**Distance to the site's neighbours and change in volume per atom across point defects in crystals that contain hafnium**

Here are 17 point defects in crystals that contain hafnium with their distance to the site's neighbours and change in volume per atom. The values come from PET-OMAD-S calculations run in UPET 0.3.1.

```
crystal     crystal structure                                            defect  mean distance to neighbours (Å)  change in volume (%)
HfSi2                    Cmcm                                          2.78% Ga                           2.7170                 0.240
Hf5CN4                   R-3m                                           8.33% O                           2.3472                 0.141
HfNbCN                    R3m                                             25% O                           2.3399                 0.579
Zr2Hf5NbN8                 Pm                                           6.25% O                           2.3336                 0.078
HfC                    I4/mmm    12.5% N, +1% biaxial strain in the (001) plane                           2.3223                −0.406
Hf2CN                    R-3m  25% Zr, −0.5% biaxial strain in the (0001) plane                           2.3206                 0.634
Hf2CO                    R-3m                                             25% N                           2.3013                −0.398
HfTa2C3                I4/mmm                                            20% Zr                           2.2692                 0.232
Zr3HfTiN5                 R3m                        Nb-doped, cell of 40 atoms                           2.2372                −0.424
Zr2HfCN2                 P3m1                         V-doped, cell of 24 atoms                           2.2282                −1.971
HfTaNbC3                 P3m1                        Ti-doped, cell of 24 atoms                           2.2228                −1.470
ZrHfN2                   P3m1                                          11.1% Ti                           2.2133                −1.037
Hf4NbN5                  R-3m                                            25% Ta                           2.2085                −1.802
ZrHf2N2                  R-3m                                            25% Ti                           2.2085                −1.812
ZrHf5N6                 P-6m2                                             20% W                           2.1692                −2.303
Hf8C5                    R-3m                         W-doped, cell of 26 atoms                           2.1424                −1.891
HfSi5Ge2C4               Pmm2                                           12.5% N                           1.9678                −0.268
```

Going up in change in volume per atom, the distance to the site's neighbours mostly goes up as well: a larger change in volume per atom tends to come with a larger distance to the site's neighbours. One exception is HfSi5Ge2C4 with 12.5% N compared with V-doped Zr2HfCN2: the change in volume per atom of HfSi5Ge2C4 with 12.5% N is larger (−0.268 % against −1.971 %), but its distance to the site's neighbours is smaller, at 1.9678 Å against 2.2282 Å. The distance to the site's neighbours ranges from 1.9678 Å for HfSi5Ge2C4 with 12.5% N up to 2.7170 Å for HfSi2 with 2.78% Ga.